# Films with (11-20) faces compared by surface energy, ionisation energy and band gap

For 8 films with (11-20) faces we calculated the surface energy, ionisation energy and band gap with vdW-DF-cx, running SIESTA 5.4.2, and the results are summarised below.

```
crystal,crystal structure,film,surface energy (J/m²),ionisation energy (eV),band gap (eV)
SrCd2SbP(11-20),P3m1,9.0 Å,0.7,3.946,0.567
Al2CuAgO4(11-20),P-6m2,7.3 Å,1.8,4.823,1.115
InCuO2(11-20),R3m,3.5 Å,0.9,5.130,0.637
GaInTe2(11-20),R-3m,4.3 Å,0.3,5.343,0.664
KCaCO3F(11-20),P-6m2,12.9 Å,0.6,5.693,4.355
InGaZnO4(11-20),R3m,6.6 Å,1.3,6.364,1.558
LiAgCl2(11-20),R3m,8.0 Å,0.3,6.768,2.987
LiCl(11-20),wurtzite,5.9 Å,0.4,7.324,5.978
```

On the whole, the ionisation energy is higher where the band gap is larger. One exception is Al2CuAgO4(11-20), whose band gap of 1.115 eV is larger than the 0.637 eV of InCuO2(11-20), whilst its ionisation energy, 4.823 eV, is lower than 5.130 eV. The mean band gap is 0.953 eV for the 3 crystals that contain indium and 3.000 eV for the others.